Data on densities of states near the Fermi level for crystals of space group Cm

Using the unnamed code at the r2SCAN level, we calculated the densities of states near the Fermi level of 14 crystals of space group Cm. The table summarizes the results. These calculations start from structures relaxed with PBE. Mean atomic masses follow from the composition and are not outputs of the calculations.

```json
[
  {"crystal": "MnSnBi2O6", "DOS within 0.2 eV of the Fermi level (states/eV per atom)": 0.08, "mean atomic mass (u)": 68.8},
  {"crystal": "Si3Ge3Sn2C2", "DOS within 0.2 eV of the Fermi level (states/eV per atom)": 0.09, "mean atomic mass (u)": 56.4},
  {"crystal": "WMoSi2Ge2", "DOS within 0.2 eV of the Fermi level (states/eV per atom)": 0.11, "mean atomic mass (u)": 80.2},
  {"crystal": "Si3Ge4SnPbC", "DOS within 0.2 eV of the Fermi level (states/eV per atom)": 0.11, "mean atomic mass (u)": 71.3},
  {"crystal": "Al2NiCu", "DOS within 0.2 eV of the Fermi level (states/eV per atom)": 0.23, "mean atomic mass (u)": 44.1},
  {"crystal": "Na2Au2GePb", "DOS within 0.2 eV of the Fermi level (states/eV per atom)": 0.27, "mean atomic mass (u)": 120.0},
  {"crystal": "Al5Cu3Rh2", "DOS within 0.2 eV of the Fermi level (states/eV per atom)": 0.32, "mean atomic mass (u)": 53.1},
  {"crystal": "SrTaNb2C6", "DOS within 0.2 eV of the Fermi level (states/eV per atom)": 0.37, "mean atomic mass (u)": 52.6},
  {"crystal": "Nb2V2CN3", "DOS within 0.2 eV of the Fermi level (states/eV per atom)": 0.43, "mean atomic mass (u)": 42.7},
  {"crystal": "In2Ni3Sb2", "DOS within 0.2 eV of the Fermi level (states/eV per atom)": 0.44, "mean atomic mass (u)": 92.7},
  {"crystal": "AlNiCu", "DOS within 0.2 eV of the Fermi level (states/eV per atom)": 0.49, "mean atomic mass (u)": 49.7},
  {"crystal": "MnFe5Ge2Sn2", "DOS within 0.2 eV of the Fermi level (states/eV per atom)": 0.53, "mean atomic mass (u)": 71.7},
  {"crystal": "NiCu2Ru", "DOS within 0.2 eV of the Fermi level (states/eV per atom)": 0.81, "mean atomic mass (u)": 71.7},
  {"crystal": "ZrCu", "DOS within 0.2 eV of the Fermi level (states/eV per atom)": 0.94, "mean atomic mass (u)": 77.4}
]
```

The density of states near the Fermi level and the mean atomic mass show no clear relation in this table. The 3 crystals that contain silicon have a mean density of states near the Fermi level of 0.10 states/eV per atom, the others one of 0.45 states/eV per atom. The highest density of states near the Fermi level belongs to ZrCu (0.94 states/eV per atom), the lowest to MnSnBi2O6 (0.08 states/eV per atom).